Computed density of states near the Fermi level, formation energy and mean nearest-neighbour distance for crystals that contain aluminium

This entry records the density of states near the Fermi level, formation energy and mean nearest-neighbour distance of 17 crystals that contain aluminium. The values came from WC calculations run in Quantum ESPRESSO.

| crystal | structure | DOS within 0.2 eV of the Fermi level (states/eV per atom) | formation energy (eV/atom) | mean nearest-neighbour distance (Å) |
|---|---|---|---|---|
| AlSb | I-4m2 | 0.388 | 0.04 | 2.82 |
| AlSb | rock salt | 0.571 | 0.01 | 2.85 |
| Al3Cu | Cu3Au type | 0.349 | -0.04 | 2.75 |
| Al3Cu | Cmmm | 0.346 | -0.05 | 2.72 |
| Al2SbAs | P4/mmm | 0.523 | -0.05 | 2.75 |
| NaAlSi | P4/nmm | 0.141 | -0.10 | 2.75 |
| Al3Cu | P4/mmm | 0.293 | -0.11 | 2.64 |
| AlInAu6 | P4/mmm | 0.323 | -0.17 | 2.85 |
| AlFe2W | Heusler | 0.814 | -0.22 | 2.51 |
| Al2Co | antifluorite | 0.625 | -0.28 | 2.43 |
| CaAl2Si2 | P-3m1 | 0.146 | -0.32 | 2.61 |
| ScAlAg2 | Heusler | 0.394 | -0.39 | 2.82 |
| NbAl3 | I4/mmm | 0.134 | -0.43 | 2.70 |
| Al3Co4Ge | Pmmm | 0.544 | -0.47 | 2.43 |
| Ti3AlC | Pm-3m | 0.588 | -0.65 | 2.24 |
| TiNbAl2Ru4 | P4/mmm | 0.624 | -0.70 | 2.63 |
| Sc3AlO | Pm-3m | 0.635 | -1.55 | 2.35 |

The formation energy was highest for AlSb (I-4m2) (0.04 eV/atom) and lowest for Sc3AlO (-1.55 eV/atom). In most cases, a crystal with a larger mean nearest-neighbour distance also showed a higher formation energy. ScAlAg2 and Al3Cu (P4/mmm) were one exception. Although ScAlAg2 had the larger mean nearest-neighbour distance (2.82 Å, against 2.64 Å for Al3Cu (P4/mmm)), its formation energy of -0.39 eV/atom was lower than the -0.11 eV/atom of Al3Cu (P4/mmm). For AlInAu6 and Al3Cu (Cu3Au type) the tendency did not hold either. The mean nearest-neighbour distance was 2.85 Å for AlInAu6 and 2.75 Å for Al3Cu (Cu3Au type), so the mean nearest-neighbour distance of AlInAu6 was larger. The formation energy was -0.17 eV/atom for AlInAu6 and -0.04 eV/atom for Al3Cu (Cu3Au type), so the formation energy of AlInAu6 was lower. Averaged over the 3 crystals that contain antimony, the formation energy was 0.00 eV/atom, against -0.39 eV/atom for the rest.